The table below lists the minimum direct gaps of 8 crystals of space group P3m1 that contain tellurium, calculated at the WC level with FLEUR MaX-R8.1. Before these calculations, all structures had been relaxed using rev-vdW-DF2. The mean atomic mass column comes from the formula alone and involves no calculation.

| crystal | minimum direct gap (eV) | mean atomic mass (u) |
|---|---|---|
| WMoTe2S2 | 1.28 | 99.9 |
| GeBiSb3Te7 | 0.15 | 128.3 |
| YGeSb3Te7 | 0.41 | 118.3 |
| Mo2TeSe2S | 0.76 | 84.9 |
| WMo3Te6Se2 | 0.74 | 116.3 |
| Ge2BiSbTe5 | 0.39 | 123.8 |
| ScGe2SbTe5 | 0.43 | 105.6 |
| ScGeSb3Te7 | 0.43 | 114.7 |

The data suggest that the minimum direct gap is generally smaller for crystals with a higher mean atomic mass. Compare WMo3Te6Se2 with ScGe2SbTe5: mean atomic mass 116.3 u against 105.6 u, minimum direct gap 0.74 eV against 0.43 eV. Here the higher mean atomic mass comes with a larger minimum direct gap, contrary to the tendency.

Splitting the table, the 3 crystals that contain molybdenum give a mean minimum direct gap of 0.93 eV and the others 0.36 eV. WMoTe2S2 shows the largest minimum direct gap in the table, at 1.28 eV, whilst GeBiSb3Te7 shows the smallest, at 0.15 eV.